Point defects in crystals that contain vanadium compared by maximum atomic spin moment, maximum shift of a host atom and gap between filled and empty levels

This table holds maximum atomic spin moment, maximum shift of a host atom and gap between filled and empty levels for 11 point defects in crystals that contain vanadium. The values come from r2SCAN calculations run in VASP.

| crystal | crystal structure | defect | max. spin moment of an atom (μB) | max. shift of a host atom (Å) | gap between filled and empty levels (eV) |
|---|---|---|---|---|---|
| TaVO5 | Pnma | H interstitial, cell of 29 atoms | 0.374 | 0.024 | 2.3 |
| Li6VCl8 | Fm-3m | Cl vacancy (5-fold site), cell of 29 atoms | 2.907 | 0.167 | 1.4 |
| YVO4 | I4_1/amd | V vacancy, cell of 35 atoms | 0.387 | 1.736 | 1.2 |
| HfTi2VO8 | Pm | O vacancy (site 8 of 8), cell of 23 atoms | 0.975 | 0.249 | 0.6 |
| MgV2O6 | C2/m | O vacancy (2-fold site), cell of 26 atoms | 1.610 | 0.374 | 0.6 |
| BiVO4 | I4_1/a | Bi vacancy, cell of 23 atoms | 0.505 | 0.657 | 0.5 |
| RbVBr3 | P6_3/mmc | V vacancy, cell of 29 atoms | 2.487 | 0.401 | 0.3 |
| TiVO3 | R3c | Ti vacancy, cell of 39 atoms | 2.138 | 0.217 | 0.2 |
| HfVO4 | Pmn2_1 | V-on-Hf antisite, cell of 24 atoms | 1.438 | 0.232 | 0.2 |
| VCu3Se4 | P-43m | V vacancy, cell of 31 atoms | 0.129 | 0.103 | 0.0 |
| ZrVF6 | Fm-3m | Zr-on-V antisite, cell of 32 atoms | 2.642 | 0.073 | 0.0 |

In this table, the gap between filled and empty levels and the maximum shift of a host atom are not related in any clear way.